### Work function and density of states near the Fermi level of films with (001) faces

We calculate the work function and density of states near the Fermi level of 8 films with (001) faces with revPBE, using SIESTA, and collect the results below. The crystal structures come from an earlier relaxation with PBEsol.

```
crystal	crystal structure	film	work function (eV)	DOS within 0.2 eV of the Fermi level (states/eV per atom)
AuPd2(001)	Cmcm	9.9 Å	5.04	1.2
Co(001)	fcc	6.9 Å	4.13	1.2
TiB(001)	Pnma	6.8 Å	3.13	0.8
NbIrSi(001)	Pnma	14.5 Å	3.96	0.6
TiSiGe(001)	P2/c	8.4 Å	3.64	0.6
CoPdSi2(001)	P2_1	4.6 Å	4.55	0.5
VO2(001)	P4_2/mnm	4.2 Å	4.39	0.3
YSb(001)	rock salt	12.2 Å	3.79	0.1
```

The work function gives no useful indication of the density of states near the Fermi level here. AuPd2(001) has the largest work function in the table, at 5.04 eV, and TiB(001) the smallest, at 3.13 eV.